## Table of Young's modulus, transverse speed of sound and longitudinal speed of sound: crystals that contain yttrium

The following table holds 9 crystals that contain yttrium together with their Young's modulus, transverse speed of sound and longitudinal speed of sound, all calculated by me with MACE-MPA-0 in MACE.

```
crystal      structure  Young's modulus (GPa)  transverse speed of sound (km/s)  longitudinal speed of sound (km/s)
LaYAl2O6           R-3                 286.28                             4.445                               7.666
Y2TaNbO8            P1                 182.75                             3.309                               6.085
Y2Re4SiGeC2       Amm2                 150.09                             2.252                               4.787
YTiSO2          P4/mmm                 130.77                             3.281                               6.566
YGaH2O4             Pm                 130.54                             3.273                               6.251
Y3SbP2            Immm                 124.54                             3.189                               5.403
YScNb2O8            P2                  90.96                             2.598                               5.823
YCoCu             Imma                  90.26                             2.128                               4.443
Y2InTl5         I4/mmm                  59.84                             1.508                               2.820
```

Crystals with a higher transverse speed of sound mostly have a higher Young's modulus as well. I note an exception in YGaH2O4 and Y2Re4SiGeC2: YGaH2O4 has the higher transverse speed of sound (3.273 km/s, against 2.252 km/s for Y2Re4SiGeC2), while its Young's modulus of 130.54 GPa is lower than the 150.09 GPa of Y2Re4SiGeC2. Among these crystals, the Young's modulus of LaYAl2O6 is highest, at 286.28 GPa, while that of Y2InTl5 is lowest, at 59.84 GPa. Split into two groups, the table gives a mean Young's modulus of 164.26 GPa for the 5 crystals that contain oxygen and 106.18 GPa for all others.